**Results for crystals that contain germanium (bulk modulus, transverse speed of sound, estimated Vickers hardness and effective hole mass)**

I calculated the bulk modulus, transverse speed of sound, estimated Vickers hardness and effective hole mass of 13 crystals that contain germanium with GFN1-xTB, using tblite, and the values are collected in the table below.

| crystal | bulk modulus (GPa) | transverse speed of sound (km/s) | estimated Vickers hardness (GPa) | hole mass (mₑ) |
|---|---|---|---|---|
| GeC7 (P-43m) | 383 | 7.846 | 42.4 | 0.467 |
| GeC (zinc blende) | 159 | 4.379 | 16.4 | 0.433 |
| GeC (P3m1) | 160 | 4.383 | 16.4 | 0.503 |
| Si4GeC5 (Cm) | 197 | 6.089 | 19.9 | 0.699 |
| Si7Ge3 (R3m) | 81 | 3.748 | 6.5 | 0.207 |
| Si6Ge7Sn (R3) | 76 | 3.051 | 5.6 | 0.180 |
| Si4Ge5Sn (Cm) | 75 | 2.939 | 5.4 | 0.164 |
| Si10GeSn (Cm) | 82 | 3.847 | 6.4 | 0.253 |
| Si9Ge5 (Cm) | 79 | 3.603 | 6.3 | 0.236 |
| SiGeC6 (P-4m2) | 303 | 7.011 | 31.6 | 0.746 |
| SiGe (zinc blende) | 76 | 3.299 | 5.9 | 0.209 |
| Si4Ge5Sn (I-4) | 76 | 2.966 | 5.5 | 0.168 |
| Ge3C5 (P-43m) | 215 | 5.056 | 21.5 | 0.578 |

I see a general trend: a larger effective hole mass usually comes with a higher transverse speed of sound. I'd point out Si4GeC5 and GeC7 as a counterexample. Si4GeC5 has an effective hole mass of 0.699 mₑ and GeC7 one of 0.467 mₑ, while their transverse speeds of sound are 6.089 km/s and 7.846 km/s, so the transverse speed of sound of Si4GeC5 is lower.